This table covers 14 crystals that contain hafnium. Listed are band gap, mean nearest-neighbour distance and effective hole mass, calculated at the PBE+D3(BJ) level with the unnamed code.

```
crystal       structure  band gap (eV)  mean nearest-neighbour distance (Å)  hole mass (mₑ)
ZrHf3P4I4          P3m1           1.46                                 2.68            1.07
HfPt3S8            C2/m           0.77                                 2.41            0.96
HfS2          CdI2 type           0.85                                 2.54            0.65
Hf2Sn2Se7S           Cm           0.54                                 2.66            0.65
ZrHf2PtS8           P-1           0.50                                 2.48            0.62
Hf3SeS5            P31m           0.74                                 2.55            0.59
HfSn2SeS5          P3m1           0.63                                 2.59            0.57
Zr2HfSe2S4           Cm           0.47                                 2.57            0.37
ZrHfSn4Se4S8         Cm           0.53                                 2.60            0.36
ZrHfSe2S2          P3m1           0.45                                 2.59            0.33
ZrHf2Se4S2           Cm           0.34                                 2.60            0.32
Hf2Se3S            C2/m           0.36                                 2.61            0.31
Hf2SeS3            P3m1           0.47                                 2.56            0.30
ZrHf2Se2S4           Cm           0.54                                 2.56            0.28
```

Of all entries, ZrHf3P4I4 shows the largest band gap and ZrHf2Se4S2 the smallest: 1.46 eV against 0.34 eV. Effective hole mass generally follows band gap: crystals whose band gap is larger mostly have a larger effective hole mass. ZrHf2Se2S4 and Zr2HfSe2S4 run against this tendency. ZrHf2Se2S4 has the larger band gap, 0.54 eV against 0.47 eV, yet its effective hole mass is smaller: 0.28 mₑ against 0.37 mₑ. Hf3SeS5 and Hf2Sn2Se7S also break the tendency. Hf3SeS5 has the larger band gap of the two, 0.74 eV against 0.54 eV, but its effective hole mass of 0.59 mₑ is smaller than the 0.65 mₑ of Hf2Sn2Se7S. Of the crystals, 10 contain selenium. Their band gap averages 0.51 eV, against 0.90 eV for the remainder.